For 9 crystals of space group Pm, the table gives the density and effective electron mass. These are calculated values, obtained with PBE in Quantum ESPRESSO. Unlike the other columns, the mean atomic mass needs no calculation of this kind, since the formula alone fixes it.

```json
[
  {"crystal": "BeCd2HgTe4", "density (g/cm³)": 6.0, "electron mass (mₑ)": 0.06, "mean atomic mass (u)": 118.1},
  {"crystal": "BeCd2HgSe4", "density (g/cm³)": 5.9, "electron mass (mₑ)": 0.07, "mean atomic mass (u)": 93.8},
  {"crystal": "BeCd2HgS4", "density (g/cm³)": 5.1, "electron mass (mₑ)": 0.15, "mean atomic mass (u)": 70.3},
  {"crystal": "HfSiGe3SnN8", "density (g/cm³)": 5.7, "electron mass (mₑ)": 0.27, "mean atomic mass (u)": 46.8},
  {"crystal": "Si2GeSn3N8", "density (g/cm³)": 5.1, "electron mass (mₑ)": 0.23, "mean atomic mass (u)": 42.6},
  {"crystal": "Al2AsP", "density (g/cm³)": 3.0, "electron mass (mₑ)": 0.32, "mean atomic mass (u)": 40.0},
  {"crystal": "Si2GeSn2CN8", "density (g/cm³)": 4.8, "electron mass (mₑ)": 0.32, "mean atomic mass (u)": 35.0},
  {"crystal": "Si2GeSnO8", "density (g/cm³)": 5.4, "electron mass (mₑ)": 0.31, "mean atomic mass (u)": 31.3},
  {"crystal": "ScAl2BN4", "density (g/cm³)": 3.3, "electron mass (mₑ)": 0.49, "mean atomic mass (u)": 20.7}
]
```

Of all the crystals in the table, ScAl2BN4 has the largest effective electron mass, 0.49 mₑ, and BeCd2HgTe4 the smallest, 0.06 mₑ. Crystals with a larger effective electron mass mostly have a lower mean atomic mass. One exception: Al2AsP has a larger effective electron mass than Si2GeSnO8 (0.32 mₑ against 0.31 mₑ), while its mean atomic mass is higher (40.0 u against 31.3 u).